### Calculated transverse speed of sound and band gap of crystals of space group Pnnm

We begin with a table of 11 crystals of space group Pnnm and their transverse speed of sound and band gap. The values come from calculations with PBE, carried out in VASP.

```
crystal,transverse speed of sound (km/s),band gap (eV)
FeP2,5.5,0.4
RuP2,4.8,0.5
OsP2,4.1,0.8
FeAs2,3.9,0.3
RuAs2,3.6,0.4
OsAs2,3.3,0.6
RuSb2,3.0,0.0
CaCl2,2.4,5.4
SrCl2,1.8,5.3
InSe,1.6,0.9
InTe,1.4,0.3
```

Of all the crystals listed, CaCl2 has the largest band gap, at 5.4 eV. The smallest band gap belongs to RuSb2, at 0.0 eV. If we compare the transverse speed of sound with the band gap, no clear pattern appears in this set of crystals. The series RuP2 0.5 eV, RuAs2 0.4 eV, RuSb2 0.0 eV differs in a single element, taken further down the same group each time. Along it the band gap drops at every step.